# Values of formation energy, density and mean nearest-neighbour distance across crystals of space group R-3m

We ran MACE-MPA-0+D3(BJ) calculations in MACE 0.3.16 on 13 crystals of space group R-3m and collected their formation energy, density and mean nearest-neighbour distance in the table below. The mean atomic mass is not a calculated result. It follows directly from the formula.

<table>
<tr><th>crystal</th><th>mean atomic mass (u)</th><th>formation energy (eV/atom)</th><th>density (g/cm³)</th><th>mean nearest-neighbour distance (Å)</th></tr>
<tr><td>K2BrCl</td><td>48.4</td><td>-2.103</td><td>2.424</td><td>3.188</td></tr>
<tr><td>Ca3P2O8</td><td>23.9</td><td>-3.136</td><td>3.434</td><td>1.722</td></tr>
<tr><td>NaYSe2</td><td>67.5</td><td>-1.783</td><td>4.504</td><td>2.891</td></tr>
<tr><td>LiTaN2</td><td>54.0</td><td>-0.994</td><td>7.170</td><td>1.916</td></tr>
<tr><td>NiBr2</td><td>72.8</td><td>-0.621</td><td>5.248</td><td>2.520</td></tr>
<tr><td>ScAlN2</td><td>25.0</td><td>-1.712</td><td>4.264</td><td>2.108</td></tr>
<tr><td>NaYS2</td><td>44.0</td><td>-2.002</td><td>3.322</td><td>2.770</td></tr>
<tr><td>NaYO2</td><td>36.0</td><td>-3.016</td><td>4.327</td><td>2.349</td></tr>
<tr><td>HfSi5N8</td><td>30.8</td><td>-1.086</td><td>5.608</td><td>1.840</td></tr>
<tr><td>Bi2Te3</td><td>160.2</td><td>-0.254</td><td>7.849</td><td>3.105</td></tr>
<tr><td>MgSiN2</td><td>20.1</td><td>-1.154</td><td>3.991</td><td>1.980</td></tr>
<tr><td>ScZn2Ga3O8</td><td>36.6</td><td>-2.249</td><td>5.529</td><td>2.008</td></tr>
<tr><td>CuRhO2</td><td>49.6</td><td>-0.679</td><td>6.926</td><td>1.884</td></tr>
</table>

There is a rough trend in the table: a higher density mostly comes with a higher formation energy. An exception to watch for is ScZn2Ga3O8. Its density of 5.529 g/cm³ is above the 3.991 g/cm³ of MgSiN2, and still its formation energy (-2.249 eV/atom) is lower than that of MgSiN2 (-1.154 eV/atom).